# Calculated transverse speed of sound, Young's modulus and mean nearest-neighbour distance: crystals of space group Pmc2_1

Let me start with what is in the table: 7 crystals of space group Pmc2_1 and their transverse speed of sound, Young's modulus and mean nearest-neighbour distance, each value from a MACE calculation with MACE-MPA-0.

| crystal | transverse speed of sound (km/s) | Young's modulus (GPa) | mean nearest-neighbour distance (Å) |
|---|---|---|---|
| MnFeB2 | 4.8 | 379 | 1.944 |
| CdCuGeO4 | 2.4 | 101 | 2.007 |
| SrSc2ZrO6 | 3.8 | 182 | 2.127 |
| VPt2Si3 | 2.8 | 200 | 2.449 |
| Ta2NbP3 | 2.3 | 134 | 2.468 |
| MgZnSe2 | 2.2 | 52 | 2.519 |
| TaInSeS | 1.7 | 54 | 2.638 |

Of all the crystals here, TaInSeS gives the largest mean nearest-neighbour distance, 2.638 Å, and MnFeB2 the smallest mean nearest-neighbour distance, 1.944 Å. As a rough rule in this table, a higher transverse speed of sound goes along with a smaller mean nearest-neighbour distance, with some exceptions. Not every pair fits. With 3.8 km/s, SrSc2ZrO6 has a higher transverse speed of sound than CdCuGeO4 (2.4 km/s), and still its mean nearest-neighbour distance of 2.127 Å is larger than that of CdCuGeO4, 2.007 Å.